This table collects elastic constant C13, maximum zone-centre phonon frequency without LO shift, Young's modulus and elastic constant C33 for 10 crystals of space group R3m, all obtained from PET-MAD-S 1.6 calculations in UPET.

```
crystal      C13 (GPa)  max. phonon at Γ, no LO shift (cm⁻¹)  Young's modulus (GPa)  C33 (GPa)
ZrGe2N4            129                                895.52                    225      294.5
Mg3Cd4Te6Se         26                                286.82                     33       62.2
Si9GeSn6            34                                472.90                     82      125.0
SiSn3C              29                                749.51                     35       70.1
NaAsTeSe            22                                219.75                     36       52.6
TiAlWC             111                                648.33                    232      293.1
GeTe                19                                147.06                     58       31.7
Mg2Cd2HgSe5         33                                313.34                     42       78.1
La3AgIr8           122                                231.59                    140      275.9
Zr2Hf2C3N          123                                647.78                    386      406.3
```

Sorting by elastic constant C33 shows a tendency: a higher elastic constant C33 is usually paired with a higher maximum zone-centre phonon frequency without LO shift. One exception is La3AgIr8 against SiSn3C: La3AgIr8 has the higher elastic constant C33 (275.9 GPa against 70.1 GPa), yet its maximum zone-centre phonon frequency without LO shift is lower (231.59 cm⁻¹ against 749.51 cm⁻¹).

Calculations of this kind say nothing about whether each crystal can be made, and some of these crystals exist only on paper.